For 17 crystals that contain strontium I calculated the elastic constant C33 and maximum zone-centre phonon frequency without LO shift with rigid-ion Morse, using LAMMPS. The results are in the table below.

```
crystal              C33 (GPa)  max. phonon at Γ, no LO shift (cm⁻¹)
Ba2SrZr3O9 (P-3m1)       285.1                                   929
Sr2ZrSnO6 (P4mm)         338.8                                   918
SrZrAl2O6 (P4/mmm)       336.2                                   885
SrAl2SnO6 (P4/mmm)       320.4                                   849
Sr3Ti2SnO9 (P-3m1)       312.2                                   836
SrTiFe2O6 (R3)           263.4                                   810
SrSc2TiO6 (R3)           248.3                                   806
SrCaTiSnO6 (P4mm)        290.3                                   798
SrCaTi2O6 (P4/mmm)       269.0                                   798
SrCaGe2O6 (P4/mmm)       303.0                                   789
Sr3Ti2SnO9 (P4/mmm)      272.1                                   785
Sr3Al2O6 (I4/mmm)        202.2                                   746
BaSr2Ge3O9 (P4/mmm)      266.4                                   728
BaSrGe2O6 (P4/mmm)       258.6                                   724
Sr2TiO4 (I4/mmm)         198.6                                   691
SrCaO2 (P-6m2)           231.9                                   579
Sr2CaO3 (P-3m1)          135.4                                   506
```

Elastic constant C33 ranges from 135.4 GPa for Sr2CaO3 up to 338.8 GPa for Sr2ZrSnO6. As a rule, the higher the maximum zone-centre phonon frequency without LO shift, the higher the elastic constant C33, although the trend is not strict. One exception is SrTiFe2O6: its maximum zone-centre phonon frequency without LO shift is higher than that of SrCaGe2O6 (810 cm⁻¹ against 789 cm⁻¹), yet its elastic constant C33 is lower (263.4 GPa against 303.0 GPa).